The table below lists the Young's modulus and elastic constant C44 of 16 crystals of space group P-4m2, all calculated with SevenNet-l3i5 in SevenNet 0.13.0.

```
crystal     Young's modulus (GPa)  C44 (GPa)
GeSnC14                     426.1      231.7
Co3Ni3Cu2                   214.0      121.8
MnFeNi3Pt3                  196.9       86.2
Mg3Ni8Pd                    152.6       68.4
NbVCo3Cu3                   152.4       49.3
NbMnCo3Cu3                  104.0       50.0
AlGa3As2P2                   90.4       45.6
Zn3Sn2PbP6                   72.8       33.5
In6SbAs2P3                   62.5       28.9
AlInSbP                      61.2       28.5
Zn4TeSeS2                    56.8       29.3
Ge3Sn                        50.4       19.7
GePb2C                       37.4       14.8
TiAlAs2                      36.7       15.4
Rb3K3Au2O2                   24.9        7.9
Cu2BrN                       22.6        3.5
```

GeSnC14 came out with the highest Young's modulus (426.1 GPa), while Cu2BrN had the lowest Young's modulus (22.6 GPa). The table showed a tendency for the Young's modulus to be higher in crystals whose elastic constant C44 was higher.

NbMnCo3Cu3 and NbVCo3Cu3 were one exception. Although NbMnCo3Cu3 had the higher elastic constant C44 (50.0 GPa, against 49.3 GPa for NbVCo3Cu3), its Young's modulus of 104.0 GPa was lower than the 152.4 GPa of NbVCo3Cu3. For the 3 crystals that contain nickel, the mean Young's modulus came to 187.8 GPa. For the remaining crystals it came to 92.2 GPa.